The maximum gap near the Fermi level and defect formation energy of sulfur vacancies

The following table holds results for 7 sulfur vacancies, namely their maximum gap near the Fermi level and defect formation energy. These were computed with r2SCAN in VASP.

| crystal | crystal structure | defect | max. gap near the Fermi level (eV) | defect formation energy (eV) |
|---|---|---|---|---|
| Zn2SeS | P3m1 | S vacancy (site 2 of 2), cell of 31 atoms | 1.96 | 4.1 |
| ZrSeS | – | S vacancy, sheet, cell of 35 atoms | 1.18 | 3.3 |
| CrAl3Cd2S8 | R-3m | S vacancy (next to 3 Al and 1 Cd), cell of 27 atoms | 0.76 | 3.3 |
| Cd3TeSeS | P3m1 | S vacancy, cell of 23 atoms | 0.65 | 3.1 |
| Pb2SeS | R-3m | S vacancy, cell of 27 atoms | 0.54 | 2.5 |
| ZrSn2S6 | – | S vacancy (next to 2 Sn and 1 Zr), sheet, cell of 26 atoms | 0.85 | 1.9 |
| TiSn3S8 | R-3m | S vacancy (next to 2 Sn and 1 Ti), cell of 23 atoms | 0.27 | 1.4 |

- In this table, a higher defect formation energy mostly goes along with a larger maximum gap near the Fermi level.
- This does not hold for the S vacancy in Cd3TeSeS and the S vacancy in ZrSn2S6. Although the S vacancy in Cd3TeSeS has the higher defect formation energy of the two (3.1 eV against 1.9 eV), its maximum gap near the Fermi level is smaller, at 0.65 eV against 0.85 eV.
- At 1.96 eV, the maximum gap near the Fermi level of the S vacancy in Zn2SeS is the largest in this set, while the S vacancy in TiSn3S8 has the smallest maximum gap near the Fermi level, 0.27 eV.

Each defect is treated as neutral, and its energy is taken with the pure elements as the source and destination of the exchanged atoms.